Calculations with r2SCAN in VASP supplied the substitution energy and density of states near the Fermi level shown here for 9 point defects in crystals that contain zirconium.

| crystal | crystal structure | defect | substitution energy (eV) | DOS within 0.4 eV of the Fermi level (states/eV per atom) |
|---|---|---|---|---|
| Zr5Pb3 | P6_3/mcm | Mg-doped, cell of 32 atoms | 1.34 | 0.64 |
| Sc9ZrIn2 | P4/mmm | Y-doped, cell of 24 atoms | 0.31 | 1.30 |
| ZrOs2 | P6_3/mmc | Sc-doped, cell of 36 atoms | 0.05 | 0.86 |
| Zr5Sn2C3 | R-3m | S-doped, cell of 30 atoms | -0.34 | 0.36 |
| Zr7HfN8 | C2/m | Bi-doped, cell of 32 atoms | 7.68 | 0.33 |
| Zr2HfTiSi4 | Pm | Sc-doped, cell of 32 atoms | 0.31 | 0.33 |
| ZrWN2 | P-6m2 | Ti-doped, cell of 32 atoms | -0.24 | 0.37 |
| Zr3O | R-3c | Se-doped, cell of 32 atoms | 4.89 | 0.59 |
| ZrWMo2Si4 | Pmm2 | Sc-doped, cell of 32 atoms | -1.25 | 0.41 |

Comparing density of states near the Fermi level with substitution energy across the entries reveals no clear pattern. Defect energies here are for neutral defects, with atoms exchanged with the pure elements.